Formation energy and density of states near the Fermi level of crystals of space group R3m

Below are the calculated formation energy and density of states near the Fermi level of 19 crystals of space group R3m. The calculations used r2SCAN as implemented in VASP 6.6.1. The mean atomic mass is not a result of the calculations, but follows directly from the chemical formula.

| crystal | mean atomic mass (u) | formation energy (eV/atom) | DOS within 0.2 eV of the Fermi level (states/eV per atom) |
|---|---|---|---|
| TiBiO3 | 60.97 | −2.1814 | 0.65 |
| HfTi3CN3 | 47.02 | −1.7561 | 0.35 |
| ZrTiWC2 | 69.39 | −0.6852 | 0.30 |
| TaVMoC2 | 70.37 | −0.4691 | 0.62 |
| AlGa4As4N | 61.96 | −0.3755 | 0.02 |
| Ga2PN | 46.11 | −0.3061 | 0.05 |
| Ga5Sb3As2 | 86.37 | −0.2850 | 0.02 |
| In5Sb3As2 | 108.92 | −0.2761 | 0.03 |
| In3Au2Pd | 140.80 | −0.2718 | 0.38 |
| CuGeAsSe | 72.52 | −0.1992 | 0.13 |
| GaIn2As2P5 | 60.41 | −0.0532 | 0.09 |
| Al3AsSe3 | 56.11 | −0.0315 | 0.51 |
| Al3Cu3Ag | 54.21 | 0.0349 | 0.28 |
| NiCu2Ag3Sb2 | 94.11 | 0.1469 | 0.24 |
| Zr2Ge3Sn2C | 81.22 | 0.1713 | 0.33 |
| Si7Pb | 50.47 | 0.1814 | 0.11 |
| Si3C | 24.07 | 0.2719 | 0.15 |
| Cu2HN | 35.53 | 0.5327 | 0.13 |
| Ge3C | 57.48 | 0.5602 | 0.11 |

Sorting the crystals by density of states near the Fermi level does not bring any clear order into their formation energies. Among the 4 crystals that contain gallium, the density of states near the Fermi level averages 0.04 states/eV per atom. For the remaining crystals, the average is 0.29 states/eV per atom.